**Crystals of space group P3m1 that contain carbon compared by lattice parameter a, density and linear thermal expansion coefficient at 300 K**

Here we look at 6 crystals of space group P3m1 that contain carbon. For each one, the lattice parameter a, density and linear thermal expansion coefficient at 300 K were computed with PET-OMAD-S, using UPET 0.3.1, and the results are collected in the table.

| crystal | a (Å) | density (g/cm³) | linear thermal expansion at 300 K (×10⁻⁶/K) |
|---|---|---|---|
| Si5C | 3.561 | 2.556 | 3.03 |
| TiSi3C4 | 3.126 | 3.403 | 2.32 |
| TiSiC2 | 3.218 | 3.579 | 2.40 |
| MoSi3C4 | 3.079 | 4.343 | 1.62 |
| WSi3C4 | 3.084 | 6.006 | 2.69 |
| TaSiC2 | 3.199 | 7.917 | 2.86 |

Scanning the linear thermal expansion coefficient at 300 K column, you will find the largest value for Si5C, at 3.03 ×10⁻⁶/K, and the smallest for MoSi3C4, at 1.62 ×10⁻⁶/K. There is a tendency here, though not a strict law. A larger linear thermal expansion coefficient at 300 K generally goes with a larger lattice parameter a. Not every pair follows this rule. WSi3C4 has a larger linear thermal expansion coefficient at 300 K than TiSi3C4 (2.69 ×10⁻⁶/K against 2.32 ×10⁻⁶/K), yet its lattice parameter a is smaller: 3.084 Å against 3.126 Å.